# Films with (111) faces that contain gold: mean nearest-neighbour distance and surface energy

6 films with (111) faces that contain gold, mean nearest-neighbour distance and surface energy. All values calculated with MACE-MPA-0 in MACE.

```
crystal     crystal structure    film  mean nearest-neighbour distance (Å)  surface energy (J/m²)
AuBi2(111)           fluorite   4.1 Å                                3.011                  0.301
Au(111)                   fcc   4.7 Å                                2.946                  0.697
Al2Au(111)       antifluorite  10.4 Å                                2.587                  0.901
Cu3Au(111)         Cu3Au type   8.7 Å                                2.621                  0.986
AuPt3(111)         Cu3Au type  11.6 Å                                2.807                  1.294
Co3Au(111)         Cu3Au type   8.4 Å                                2.492                  1.425
```

Co3Au(111) has the highest surface energy in the table (1.425 J/m²), AuBi2(111) the lowest (0.301 J/m²). In most cases, the larger the mean nearest-neighbour distance, the lower the surface energy. Compare AuPt3(111) and Al2Au(111): mean nearest-neighbour distance 2.807 Å against 2.587 Å, surface energy 1.294 J/m² against 0.901 J/m². Here the larger mean nearest-neighbour distance comes with a surface energy that is higher.